The following data cover 13 crystals with the rock-salt structure. Their lattice parameters a were calculated with LDA, using ABINIT 10.8.3. Unlike the other values, the mean atomic mass is fixed by the formula and was not calculated.

| crystal | a (Å) | mean atomic mass (u) |
|---|---|---|
| FeO | 4.1701 | 36 |
| CoO | 4.1098 | 37 |
| LiBr | 5.3103 | 43 |
| MnSe | 5.1757 | 67 |
| NdN | 4.9406 | 79 |
| SmO | 4.8902 | 83 |
| LaS | 5.7726 | 85 |
| TbS | 5.5844 | 95 |
| HfN | 4.4482 | 96 |
| YSb | 6.0597 | 105 |
| LaTe | 6.3447 | 133 |
| TmSb | 6.0555 | 145 |
| LaBi | 6.5089 | 174 |

Of the crystals listed, LaBi has the largest lattice parameter a (6.5089 Å) and CoO the smallest lattice parameter a (4.1098 Å). The lattice parameters a and mean atomic masses broadly rise together: crystals with a larger lattice parameter a mostly show a higher mean atomic mass. LiBr is an exception: its lattice parameter a is larger than that of HfN (5.3103 Å against 4.4482 Å), yet its mean atomic mass is lower (43 u against 96 u). The 3 crystals that contain oxygen have a mean lattice parameter a of 4.3900 Å, against 5.6201 Å for the rest.